Values of elastic constant C44, minimum optical phonon frequency, Poisson's ratio and longitudinal speed of sound across crystals of space group R3m

We report the calculated elastic constant C44, minimum optical phonon frequency, Poisson's ratio and longitudinal speed of sound of 18 crystals of space group R3m. All values come from PET-OMAD-S runs in UPET 0.3.1.

```
crystal,C44 (GPa),min. optical phonon at Γ (cm⁻¹),Poisson's ratio,longitudinal speed of sound (km/s)
Zr3CN,63.67,121.52,0.269,6.284
GaIn4SbAs4,22.48,29.68,0.287,3.958
Al4GaP5,37.92,61.47,0.276,7.178
Hf6NbC4N3,191.86,62.71,0.232,6.039
Al4InP5,33.62,47.83,0.288,6.663
Ga3In4As2P5,29.47,31.01,0.280,4.771
Si9Ge,44.31,64.14,0.258,7.539
ZnCd4Te5,13.29,22.04,0.335,3.249
AlIn4N5,46.32,52.76,0.327,5.792
AlGa2In2Sb5,20.16,26.97,0.274,3.712
Al2In2SbAs3,24.08,35.89,0.280,4.342
Tl3BiSe3,8.61,25.51,0.331,2.002
AlCu2Ag,23.33,53.15,0.407,4.473
RbBrO3,12.75,71.84,0.236,2.986
GePb5C4,19.66,23.10,0.348,3.341
Si7PbC8,112.33,54.72,0.206,9.088
BaSiGe,33.78,85.54,0.233,4.219
ScVNO,146.74,244.17,0.251,8.375
```

- The highest Poisson's ratio belongs to AlCu2Ag (0.407), the lowest to Si7PbC8 (0.206).
- A higher minimum optical phonon frequency mostly goes with a lower Poisson's ratio.
- Compared with Si7PbC8, Zr3CN has a higher minimum optical phonon frequency, 121.52 cm⁻¹ against 54.72 cm⁻¹, and nevertheless a higher Poisson's ratio, 0.269 against 0.206.
- A mean Poisson's ratio of 0.232 is found for the 3 crystals that contain silicon, against 0.295 for all others.